**Results for films that contain tellurium: electron affinity and minimum direct gap**

This brief records the electron affinity and minimum direct gap calculated for 11 films that contain tellurium. All values came from HSE06@PBE calculations run in GPAW. Before these calculations, the structures were relaxed with PBEsol.

```json
[
  {"crystal": "BeTe(110)", "crystal structure": "zinc blende", "film": "9.9 Å", "electron affinity (eV)": 3.4, "minimum direct gap (eV)": 2.93},
  {"crystal": "SnPb2TeSe2(010)", "crystal structure": "Imm2", "film": "9.3 Å", "electron affinity (eV)": 3.6, "minimum direct gap (eV)": 0.85},
  {"crystal": "MgZn2Te2Se(010)", "crystal structure": "Imm2", "film": "4.3 Å", "electron affinity (eV)": 3.3, "minimum direct gap (eV)": 2.62},
  {"crystal": "GeSnTe2(010)", "crystal structure": "Cm", "film": "4.3 Å", "electron affinity (eV)": 3.6, "minimum direct gap (eV)": 1.08},
  {"crystal": "Pb3TeSeS(11-20)", "crystal structure": "P3m1", "film": "4.3 Å", "electron affinity (eV)": 3.1, "minimum direct gap (eV)": 2.09},
  {"crystal": "ZnCd2Te3(010)", "crystal structure": "Imm2", "film": "13.5 Å", "electron affinity (eV)": 3.5, "minimum direct gap (eV)": 2.06},
  {"crystal": "MgZnHgTe3(11-20)", "crystal structure": "P3m1", "film": "6.7 Å", "electron affinity (eV)": 3.4, "minimum direct gap (eV)": 2.25},
  {"crystal": "Na2Li2TeSe(11-20)", "crystal structure": "R3m", "film": "7.1 Å", "electron affinity (eV)": 2.2, "minimum direct gap (eV)": 2.95},
  {"crystal": "Cd3Te2Se(100)", "crystal structure": "I-4m2", "film": "4.5 Å", "electron affinity (eV)": 3.3, "minimum direct gap (eV)": 2.51},
  {"crystal": "NaLiGa2Te4(100)", "crystal structure": "I-4", "film": "16.9 Å", "electron affinity (eV)": 3.5, "minimum direct gap (eV)": 2.28},
  {"crystal": "Te8Se(100)", "crystal structure": "C2", "film": "14.8 Å", "electron affinity (eV)": 4.0, "minimum direct gap (eV)": 0.90}
]
```

Te8Se(100) had the largest electron affinity, at 4.0 eV, and Na2Li2TeSe(11-20) the smallest, at 2.2 eV. Where the minimum direct gap was larger, the electron affinity was usually smaller. An exception appeared between BeTe(110) and Pb3TeSeS(11-20). The minimum direct gap was 2.93 eV for BeTe(110) and 2.09 eV for Pb3TeSeS(11-20), but the electron affinity was 3.4 eV and 3.1 eV, so the electron affinity of BeTe(110) was larger. With an almost equal minimum direct gap, at 2.93 eV and 2.95 eV, BeTe(110) and Na2Li2TeSe(11-20) still differed in the electron affinity, at 3.4 eV and 2.2 eV.